### Crystals of space group I4mm: calculated mean nearest-neighbour distance and Debye temperature

The table below collects the calculated mean nearest-neighbour distance and Debye temperature of 13 crystals of space group I4mm, obtained with PET-OMAD-S in UPET. Not all of these crystals are necessarily makeable, and calculations of this kind do not settle the question. Some exist only on paper.

| crystal | mean nearest-neighbour distance (Å) | elastic Debye temperature (K) |
|---|---|---|
| Ti2VCN2 | 2.0515 | 857.58 |
| Zr2VCN2 | 2.1228 | 672.46 |
| YSc2In3N6 | 2.2592 | 570.17 |
| Zr2Hf2TiN5 | 2.1843 | 567.88 |
| TiTaWC3 | 2.1234 | 554.56 |
| TiAlCu | 2.5887 | 451.95 |
| Zr2Hf2Si4SeS3 | 2.5982 | 449.29 |
| Zr2Hf2Si4Se3S | 2.6397 | 410.18 |
| Ti3TaGe2 | 2.6137 | 343.58 |
| Sr4H4BrCl3 | 2.6603 | 308.26 |
| Sr4H4Br3Cl | 2.6877 | 271.44 |
| LaGa3Pt | 2.6102 | 224.16 |
| K3NaMg4Sb4 | 3.1056 | 217.97 |

Where the mean nearest-neighbour distance is larger, the Debye temperature is usually lower. An exception appears with YSc2In3N6 and TiTaWC3. Although YSc2In3N6 has the larger mean nearest-neighbour distance (2.2592 Å against 2.1234 Å), its Debye temperature of 570.17 K is higher than the 554.56 K of TiTaWC3. Across the table, the mean nearest-neighbour distance is largest for K3NaMg4Sb4 (3.1056 Å) and smallest for Ti2VCN2 (2.0515 Å).